The table lists the effective hole mass, minimum optical phonon frequency and volume per atom of 13 crystals that contain antimony, calculated with r2SCAN in the unnamed plane-wave code.

| crystal | structure | hole mass (mₑ) | min. optical phonon at Γ (cm⁻¹) | volume per atom (Å³) |
|---|---|---|---|---|
| TiCoSb | half-Heusler | 0.71 | 236.96 | 16.707 |
| ZrTiCo2Sb2 | P-4m2 | 1.12 | 107.52 | 17.699 |
| GaB2SbAs2 | P3m1 | 0.18 | 70.44 | 18.130 |
| Al7Sb2As4P | R3m | 0.28 | 36.89 | 24.310 |
| AlGa3Sb2As2 | Cmm2 | 0.12 | 65.99 | 25.818 |
| Al3Sb2As | Imm2 | 0.23 | 71.93 | 27.119 |
| Ga6Sb5P | Pmm2 | 0.07 | 46.81 | 27.233 |
| Al6Sb5P | Pmm2 | 0.28 | 52.67 | 27.777 |
| Al5Sb4As | R3m | 0.22 | 40.93 | 28.115 |
| Al7Sb6As | R3m | 0.22 | 32.07 | 28.502 |
| AlGa4Sb5 | R3m | 0.08 | 34.72 | 28.964 |
| Na2SrCdSb2 | Pmc2_1 | 0.58 | 46.45 | 29.570 |
| Al2GaInSb4 | P-4m2 | 0.13 | 44.63 | 30.653 |

- Crystals with a higher minimum optical phonon frequency mostly have a smaller volume per atom.
- The trend is broken by Al6Sb5P and Al7Sb2As4P. With 52.67 cm⁻¹, Al6Sb5P has a higher minimum optical phonon frequency than Al7Sb2As4P with 36.89 cm⁻¹, but the volume per atom of Al6Sb5P (27.777 Å³) is larger than that of Al7Sb2As4P (24.310 Å³).
- With 236.96 cm⁻¹, TiCoSb has the highest minimum optical phonon frequency in the table, while Al7Sb6As has the lowest, 32.07 cm⁻¹.